**Table of band gap, formation energy and volume per atom for crystals of space group Cmc2_1 that contain arsenic**

Below are 8 crystals of space group Cmc2_1 that contain arsenic. Their band gap, formation energy and volume per atom come from calculations with PBE in VASP.

| crystal | band gap (eV) | formation energy (eV/atom) | volume per atom (Å³) |
|---|---|---|---|
| LaAsO4 | 1.877 | -2.2122 | 12.9 |
| Si2As2O | 1.235 | -0.6800 | 21.0 |
| Al3As2P | 1.811 | -0.5288 | 22.6 |
| MoAsP | 0.000 | -0.4067 | 16.0 |
| Ge2As2O | 0.737 | -0.3756 | 22.8 |
| NiAs | 0.000 | -0.2891 | 14.5 |
| Ga2InAs3 | 0.000 | -0.2851 | 25.6 |
| GaIn2As3 | 0.000 | -0.2626 | 27.5 |

The formation energy and the band gap tend to move in opposite directions. A crystal with a higher formation energy usually has a smaller band gap. Al3As2P and Si2As2O go against this trend. The formation energy of Al3As2P is higher (-0.5288 eV/atom against -0.6800 eV/atom). But its band gap is larger (1.811 eV against 1.235 eV).